Crystals of space group I-42d: lattice parameter c and formation energy

Here we collect 8 crystals of space group I-42d. For each one the table gives the lattice parameter c and formation energy, calculated with vdW-DF3-opt2 using Quantum ESPRESSO 7.5.

```
crystal  c (Å)  formation energy (eV/atom)
GaCuS2   10.55                     −0.6730
MgGeAs2  11.20                     −0.2585
MgSiAs2  10.77                     −0.3093
KGaS2     8.19                     −1.1203
NaGaS2    8.95                     −1.0471
AgGaS2   10.49                     −0.5841
GaAuS2   10.66                     −0.4233
Cd2SeS   12.02                     −0.6279
```

Crystals with a larger lattice parameter c tend to have a higher formation energy as well, though not in every case. Compare Cd2SeS with MgSiAs2: Cd2SeS has a larger lattice parameter c (12.02 Å versus 10.77 Å), and still its formation energy of −0.6279 eV/atom is lower than the −0.3093 eV/atom of MgSiAs2.